# Computed ionisation energy and minimum direct gap for a set of films that contain tellurium

Below are 6 films that contain tellurium with their ionisation energy and minimum direct gap. Every value comes from a PBEsol calculation in SIESTA 5.4.2. The structures used here come from an earlier relaxation with LDA.

```
crystal          crystal structure    film  ionisation energy (eV)  minimum direct gap (eV)
Zn5TeSe4(11-20)                R3m   8.0 Å                    5.60                    2.159
CdHgTeSe(11-20)               P3m1   8.8 Å                    5.37                    1.345
CdTe(110)              zinc blende  11.4 Å                    5.20                    1.534
GaAuTe2(11-20)                P3m1   6.6 Å                    4.99                    0.443
CdPbTe2(11-20)                R-3m   8.7 Å                    4.66                    0.947
Sc2GeTe3Se(010)               Imm2   5.7 Å                    4.43                    0.907
```

- The highest ionisation energy belongs to Zn5TeSe4(11-20) (5.60 eV), the lowest ionisation energy to Sc2GeTe3Se(010) (4.43 eV).
- In general, the ionisation energy is higher where the minimum direct gap is larger, though not in every case.
- Compare CdTe(110) with CdHgTeSe(11-20): a larger minimum direct gap for CdTe(110) (1.534 eV against 1.345 eV) comes with a lower ionisation energy (5.20 eV against 5.37 eV).